We calculated the formation energy, density and volume per atom of 13 crystals of space group R-3m with r2SCAN as implemented in VASP, and the values are collected in the table. Unlike the other columns, the mean atomic mass was derived from the chemical formula rather than from the calculations.

| crystal | formation energy (eV/atom) | mean atomic mass (u) | density (g/cm³) | volume per atom (Å³) |
|---|---|---|---|---|
| KPb3 | −0.175 | 165.17 | 8.1 | 33.80 |
| Pb4TeS3 | −0.617 | 131.57 | 7.7 | 28.52 |
| CsMgCl3 | −2.263 | 52.71 | 3.2 | 27.47 |
| Sn4TeS3 | −0.345 | 87.33 | 5.5 | 26.29 |
| Ge4TeS3 | −0.082 | 64.29 | 5.0 | 21.25 |
| Mo3Sb2 | 0.112 | 106.27 | 9.0 | 19.61 |
| Mg3ZnS4 | −1.422 | 33.32 | 3.2 | 17.20 |
| Ta7Fe6 | −0.062 | 123.21 | 13.8 | 14.84 |
| CoPdSi4 | −0.289 | 46.28 | 5.5 | 14.06 |
| Y6ScAlN8 | −1.873 | 44.84 | 5.5 | 13.46 |
| Zr2Nb3N5 | −1.483 | 53.12 | 7.8 | 11.24 |
| V2N | −0.961 | 38.63 | 6.1 | 10.52 |
| Mg4Zn3O7 | −2.404 | 28.95 | 5.1 | 9.47 |

Among these crystals, the volume per atom reached its maximum of 33.80 Å³ for KPb3 and its minimum of 9.47 Å³ for Mg4Zn3O7. A tendency was seen for the volume per atom to be larger in crystals with a higher mean atomic mass. Compared with CsMgCl3, Ta7Fe6 had a higher mean atomic mass (123.21 u against 52.71 u) but a smaller volume per atom (14.84 Å³ against 27.47 Å³), contrary to the trend. For the 3 crystals that contain nitrogen, the volume per atom averaged 11.74 Å³. The other crystals averaged 21.25 Å³.